Listed below are 15 films with (11-20) faces that contain sulfur with their band gap, electron affinity and ionisation energy. The values were calculated in GPAW at the LDA level. The crystal structures had been relaxed with PBEsol before these calculations.

```
crystal,crystal structure,film,band gap (eV),electron affinity (eV),ionisation energy (eV)
MgCdS2(11-20),P3m1,6.1 Å,2.47,4.024,6.5
ZnS(11-20),wurtzite,11.3 Å,2.43,3.899,6.3
Zn2SeS(11-20),P3m1,7.8 Å,2.30,3.908,6.2
CdZnS2(11-20),R3m,5.9 Å,1.96,4.229,6.2
Zn3SeS2(11-20),P3m1,5.8 Å,2.14,3.948,6.1
MgZn3Se2S2(11-20),P3m1,9.8 Å,2.13,3.916,6.0
CdHgSeS(11-20),R3m,6.4 Å,1.04,4.737,5.8
CdHgTeS(11-20),P3m1,4.4 Å,1.92,3.790,5.7
GaCuS2(11-20),P3m1,7.5 Å,0.99,4.476,5.5
ScInS2(11-20),–,"7 Å, S at the surface",1.02,4.260,5.3
In2CS(11-20),R3m,7.6 Å,0.54,4.599,5.1
GeS(11-20),R3m,7.5 Å,0.88,4.153,5.0
ScInTeS(11-20),–,"7 Å, Te at the surface",0.75,4.177,4.9
B2CS(11-20),R3m,8.7 Å,0.57,4.184,4.8
Pb2SeS(11-20),R-3m,8.5 Å,1.06,3.655,4.7
```

Where the ionisation energy was higher, the band gap was usually larger too. One counterexample was In2CS(11-20), whose ionisation energy of 5.1 eV was higher than that of Pb2SeS(11-20), at 4.7 eV. Its band gap, 0.54 eV, was nevertheless smaller than the 1.06 eV found for Pb2SeS(11-20). Of the crystals in the table, MgCdS2(11-20) had the highest ionisation energy, at 6.5 eV, and Pb2SeS(11-20) the lowest, at 4.7 eV. The 5 crystals that contain zinc had a mean ionisation energy of 6.2 eV, the others one of 5.3 eV.